The table lists the distance to the site's neighbours, change in volume per atom and density of states near the Fermi level of 9 point defects in crystals that contain iridium, calculated with PBEsol in the unnamed code.

\begin{tabular}{lrrrrr}
\hline
crystal & crystal structure & defect & mean distance to neighbours (Å) & change in volume (\%) & DOS within 0.4 eV of the Fermi level (states/eV per atom) \\
\hline
Ir3S8 & R-3 & P-doped, cell of 33 atoms & 2.30 & -0.250 & 0.1 \\
Al3Ir & P6\_3/mmc & 25\% Pt & 2.68 & 0.505 & 0.2 \\
Ni3IrSi4 & Pm & 25\% Al & 2.49 & 0.082 & 0.3 \\
TiIrO4 & Cmmm & H-doped, cell of 24 atoms & 1.93 & -0.590 & 0.3 \\
IrO2 & P4\_2/mnm & Be-doped, cell of 24 atoms & 1.88 & -3.157 & 0.4 \\
Nb3Ir & Pm-3n & 12.5\% Pt & 2.88 & 0.229 & 0.8 \\
V3Ir & Pm-3n & 25\% Pt & 2.66 & 0.388 & 0.9 \\
Ir & fcc & Na-doped, cell of 27 atoms & 2.72 & 0.251 & 0.9 \\
FeIr4 & I4/m & Cu-doped, cell of 30 atoms & 2.69 & 0.150 & 1.0 \\
\hline
\end{tabular}

Crystals with a larger change in volume per atom mostly have a larger distance to the site's neighbours as well. An exception: the change in volume per atom of Al3Ir with 25% Pt is larger than that of Nb3Ir with 12.5% Pt (0.505 % against 0.229 %), but its distance to the site's neighbours is smaller (2.68 Å against 2.88 Å). V3Ir with 25% Pt and Cu-doped FeIr4 also depart from the tendency: the change in volume per atom of V3Ir with 25% Pt, 0.388 %, is larger than that of Cu-doped FeIr4, 0.150 %, but the distance to the site's neighbours of V3Ir with 25% Pt, 2.66 Å, is smaller than that of Cu-doped FeIr4, 2.69 Å. Al3Ir with 25% Pt has the largest change in volume per atom in the table, 0.505 %, and Be-doped IrO2 the smallest, -3.157 %.